Crystals that contain potassium: mean nearest-neighbour distance and formation energy

The table lists mean nearest-neighbour distance and formation energy for 8 crystals that contain potassium, calculated with r2SCAN in the unnamed code.

```
crystal   structure  mean nearest-neighbour distance (Å)  formation energy (eV/atom)
K2BiSbO4         C2                                 2.19                     −1.5739
KDyTe2         R-3m                                 3.22                     −1.6071
KGdTe2         R-3m                                 3.23                     −1.6489
RbKNb2O6       I4mm                                 2.09                     −2.7348
K2TaNbO6      Fm-3m                                 2.16                     −2.8470
K2TaNbO6     P4/mmm                                 2.16                     −2.8471
K2TaNbO6        R3m                                 2.09                     −2.8493
K2TaNbO6         Cm                                 2.09                     −2.8507
```

Crystals with a larger mean nearest-neighbour distance mostly have a higher formation energy as well. KGdTe2 and K2BiSbO4 depart from this. The mean nearest-neighbour distance of KGdTe2 is larger (3.23 Å against 2.19 Å), but its formation energy is lower (−1.6489 eV/atom against −1.5739 eV/atom). K2BiSbO4 and K2TaNbO6 (Fm-3m) have nearly the same mean nearest-neighbour distance (2.19 Å and 2.16 Å) but clearly different formation energies (−1.5739 eV/atom and −2.8470 eV/atom). These calculations do not show whether all of these crystals can be made. Some exist only on paper.